**Table of calculated surface energy, work function and mean nearest-neighbour distance: films with (010) faces that contain carbon**

Calculations with PBE in GPAW 26.7.0 were carried out for 8 films with (010) faces that contain carbon. The resulting surface energy, work function and mean nearest-neighbour distance are summarized in the table.

| crystal | crystal structure | film | surface energy (J/m²) | work function (eV) | mean nearest-neighbour distance (Å) |
|---|---|---|---|---|---|
| HfTiSiC(010) | Pmc2_1 | 4.8 Å | 1.92 | 4.181 | 2.2510 |
| TiTa4WC6(010) | C2/m | 4.7 Å | 3.46 | 4.193 | 2.1644 |
| Ta5WC6(010) | Cmmm | 6.7 Å | 1.51 | 3.520 | 2.1605 |
| TiTa2C3(010) | Immm | 8.9 Å | 1.54 | 3.615 | 2.1333 |
| TiTaNbC3(010) | Imm2 | 8.9 Å | 1.48 | 3.650 | 2.1316 |
| Si3Ge5C2(010) | Cm | 5.5 Å | 0.79 | 4.579 | 2.0896 |
| Si2GeC(010) | Cm | 5.2 Å | 1.11 | 5.046 | 2.0072 |
| SiC(010) | Cm | 4.2 Å | 1.39 | 4.351 | 1.6834 |

Crystals with a larger mean nearest-neighbour distance tend to have a higher surface energy as well. An exception to this tendency is provided by Si3Ge5C2(010) and SiC(010): Si3Ge5C2(010) has the larger mean nearest-neighbour distance of the two (2.0896 Å against 1.6834 Å), yet its surface energy (0.79 J/m²) is lower than that of SiC(010) (1.39 J/m²). The surface energy of TiTa4WC6(010) is 3.46 J/m², that of Ta5WC6(010) is 1.51 J/m², although their mean nearest-neighbour distances are close, at 2.1644 Å and 2.1605 Å.